# Crystals that contain oxygen: minimum direct gap and formation energy

The table below gives the minimum direct gap and formation energy of 15 crystals that contain oxygen, calculated with r2SCAN in VASP. Unlike the other columns, the mean atomic mass is taken from the formula rather than from the calculations.

```
crystal,minimum direct gap (eV),mean atomic mass (u),formation energy (eV/atom)
Sr3Hf2SnO9 (P4/mmm),4.1,59,-3.3123
ZnPbO2 (P2_1/m),2.3,76,-1.3157
BPO4 (P3_121),8.2,18,-2.5062
ScInO3 (R3c),3.5,42,-2.8384
CdCo2O4 (Pmmn),1.2,42,-1.3295
SiGeSn2O8 (Cmm2),2.3,39,-2.0648
YTaPb2O6 (Pmm2),2.9,78,-2.5602
ZnCdGe4O10 (Amm2),2.5,39,-1.6528
ScBiO3 (cubic perovskite),1.4,60,-2.2258
HfSnO4 (R-3m),3.4,60,-2.7254
Ba2SnPbO6 (I4/m),0.6,70,-2.2194
GaInCu2O4 (P2/m),0.9,47,-1.4122
NaInSnO4 (Pmc2_1),2.4,46,-1.8996
HfZn4SiO8 (I-4),3.1,43,-2.3260
ScAlGa2O6 (Cm),3.8,31,-2.7709
```

Crystals with a larger minimum direct gap tend, on the whole, to have a lower formation energy. This does not hold for ZnPbO2 and Ba2SnPbO6. The minimum direct gap of ZnPbO2 is larger, at 2.3 eV against 0.6 eV, but its formation energy is higher, at -1.3157 eV/atom against -2.2194 eV/atom. The tendency does not hold for ZnCdGe4O10 and ScBiO3 either. Of these two, ZnCdGe4O10 has the larger minimum direct gap (2.5 eV versus 1.4 eV), and yet its formation energy of -1.6528 eV/atom is higher than that of ScBiO3, which is -2.2258 eV/atom. The minimum direct gap ranges from 0.6 eV for Ba2SnPbO6 to 8.2 eV for BPO4.